A comparison of Sommerfeld coefficient and maximum lasting d-shell moment for crystals of three elements

In the following table I have gathered the Sommerfeld coefficient and maximum lasting d-shell moment of 13 crystals of three elements, which were obtained from PBEsol+DMFT calculations carried out in w2dynamics. These calculations start from crystal structures which had been relaxed with PBEsol beforehand. DMFT describes the paramagnet at 600 K.

| crystal | structure | Sommerfeld coefficient γ (mJ/(K²·mol of atoms)) | max. lasting moment of a d shell (μB) |
|---|---|---|---|
| HfAlPd2 | P4/mmm | 1.6 | 0.016 |
| TaV3C4 | Pm-3m | 1.5 | 0.121 |
| NbAlN2 | P3m1 | 1.2 | 0.143 |
| NbSi3O8 | Cmmm | 0.3 | 0.209 |
| Ti3NiS6 | R-3 | 1.0 | 0.252 |
| CoPtMo2 | I4/mmm | 2.6 | 0.294 |
| Ni3Ag4Mo | R3m | 5.1 | 0.406 |
| Sc2AlCo | P4/mmm | 2.7 | 0.444 |
| ZrFePb | Ima2 | 2.2 | 0.469 |
| Co3InN | Pm-3m | 6.4 | 0.508 |
| Ta3NbFe12 | Im-3m | 8.9 | 0.745 |
| Mn2NiS4 | C2/m | 7.5 | 1.191 |
| Sr3MnN3 | P6_3/m | 6.1 | 1.569 |

- At 1.569 μB, the maximum lasting d-shell moment of Sr3MnN3 is the largest in the table, whereas HfAlPd2 has the smallest maximum lasting d-shell moment, with 0.016 μB.
- The Sommerfeld coefficient and the maximum lasting d-shell moment appear to be linked, since a larger Sommerfeld coefficient generally comes with a larger maximum lasting d-shell moment in this set.
- An example that breaks the trend is HfAlPd2, whose Sommerfeld coefficient of 1.6 mJ/(K²·mol of atoms) is larger than the 0.3 mJ/(K²·mol of atoms) of NbSi3O8, but whose maximum lasting d-shell moment of 0.016 μB is smaller than the 0.209 μB of NbSi3O8.
- Another case that goes against the trend involves TaV3C4 and Ti3NiS6, where the Sommerfeld coefficient of TaV3C4 (1.5 mJ/(K²·mol of atoms)) is larger than that of Ti3NiS6 (1.0 mJ/(K²·mol of atoms)), while the maximum lasting d-shell moment of TaV3C4, at 0.121 μB, is smaller than that of Ti3NiS6, at 0.252 μB.